Maximum zone-centre phonon frequency without LO shift, volume per atom and density in a set of crystals of space group P-4m2

Here I have collected maximum zone-centre phonon frequency without LO shift, volume per atom and density for 11 crystals of space group P-4m2. All values were calculated with r2SCAN, using the unnamed code.

```
crystal      max. phonon at Γ, no LO shift (cm⁻¹)  volume per atom (Å³)  density (g/cm³)
Al3AsP2                                       473                  21.3              2.8
Si3Sn                                         458                  23.4              3.6
ZnSnP2                                        336                  22.6              4.5
Ga3CuP2Se2                                    373                  21.0              4.9
AlGaIn2As4                                    359                  25.5              5.1
Al3AuAs2Se2                                   396                  23.6              5.1
Ga2SbAs                                       245                  25.7              5.4
Zn4Te3Se                                      209                  27.0              5.6
MgZn2HgTe4                                    283                  31.5              5.7
ZrGeO4                                        713                  10.7              5.9
AlGaBi2                                       293                  32.2              6.6
```

The volume per atom is largest for AlGaBi2, with 32.2 Å³, and smallest for ZrGeO4, with 10.7 Å³. There is a tendency for the volume per atom to go down as the maximum zone-centre phonon frequency without LO shift goes up, with some exceptions. Compare Si3Sn and Ga3CuP2Se2: maximum zone-centre phonon frequency without LO shift 458 cm⁻¹ and 373 cm⁻¹, volume per atom 23.4 Å³ and 21.0 Å³. Here the crystal with the higher maximum zone-centre phonon frequency without LO shift has the larger volume per atom, against the trend.